This table covers 8 crystals of space group I-4 that contain nitrogen. Its columns hold the formation energy and elastic constant C11, which we obtain from PBEsol calculations in Quantum ESPRESSO.

| crystal | formation energy (eV/atom) | C11 (GPa) |
|---|---|---|
| MgIn2GeN4 | −0.336 | 194 |
| Zn2GaPN4 | −0.563 | 288 |
| MgGa2GeN4 | −0.632 | 241 |
| Mg2SiSnN4 | −0.847 | 226 |
| MgAl2GeN4 | −1.064 | 253 |
| YAl2InN4 | −1.084 | 224 |
| ScAl2InN4 | −1.145 | 232 |
| ScAl2GaN4 | −1.266 | 245 |

The formation energy is highest for MgIn2GeN4 and lowest for ScAl2GaN4: −0.336 eV/atom against −1.266 eV/atom. We see no clear link between the elastic constant C11 and the formation energy here. Going down the group in MgAl2GeN4 −1.064 eV/atom, MgGa2GeN4 −0.632 eV/atom, MgIn2GeN4 −0.336 eV/atom, the formation energy increases every time.